We calculated the Sommerfeld coefficient and maximum instantaneous d-shell moment of 6 crystals of space group P-3m1 with PBEsol+DMFT, using w2dynamics, and collected the results in this table. The crystal structures were relaxed with r2SCAN+D3(BJ) before these calculations. DMFT describes the paramagnet at 600 K.

| crystal | Sommerfeld coefficient γ (mJ/(K²·mol of atoms)) | max. instantaneous moment of a d shell (μB) |
|---|---|---|
| VSn3Se8 | 3.783 | 2.1 |
| V3SnSe8 | 3.721 | 2.0 |
| Zr2TiVS8 | 3.534 | 1.9 |
| TaNbS4 | 2.185 | 1.7 |
| NbSn3S8 | 1.513 | 1.7 |
| TaMoS4 | 0.979 | 1.7 |

There is a general tendency here: the maximum instantaneous d-shell moment is mostly larger where the Sommerfeld coefficient is larger. The 3 crystals that contain vanadium have a mean maximum instantaneous d-shell moment of 2.0 μB, the others one of 1.7 μB.